The table below lists Debye temperature, longitudinal speed of sound, elastic constant C13 and Young's modulus for 18 crystals of space group P-6m2 that contain nitrogen, calculated with PET-OMAD-S in UPET.

| crystal | elastic Debye temperature (K) | longitudinal speed of sound (km/s) | C13 (GPa) | Young's modulus (GPa) |
|---|---|---|---|---|
| VW3N4 | 512.61 | 6.269 | 254.0 | 398.15 |
| Hf2Ta2CN3 | 486.45 | 5.843 | 219.8 | 392.02 |
| NbW2CN2 | 592.01 | 6.801 | 211.7 | 511.21 |
| ZrNb2MoN4 | 635.04 | 7.591 | 191.4 | 380.73 |
| Hf2NbMoN4 | 505.58 | 6.208 | 188.5 | 339.63 |
| Hf3MoN4 | 472.89 | 5.822 | 181.9 | 336.62 |
| Mo2AsN | 518.70 | 6.716 | 177.3 | 315.61 |
| HfNbV2N4 | 638.77 | 7.346 | 176.3 | 396.37 |
| Zr3MoN4 | 590.52 | 7.302 | 174.6 | 322.16 |
| TaNb2CN2 | 610.24 | 7.093 | 158.5 | 433.42 |
| Ta3VN4 | 601.68 | 6.666 | 152.6 | 510.46 |
| NbVN2 | 823.90 | 8.862 | 150.3 | 512.71 |
| TaVN2 | 678.24 | 7.292 | 148.6 | 524.99 |
| TiTaN2 | 624.00 | 6.964 | 135.5 | 436.76 |
| Ti3MoN4 | 865.48 | 9.177 | 121.0 | 484.91 |
| HfTiN2 | 579.31 | 6.577 | 106.2 | 371.23 |
| MgTiIn2N4 | 423.46 | 6.257 | 94.5 | 135.98 |
| Ti2IN | 475.58 | 6.027 | 50.6 | 204.56 |

Sorted by elastic constant C13, the longitudinal speed of sound values are scattered without a clear pattern.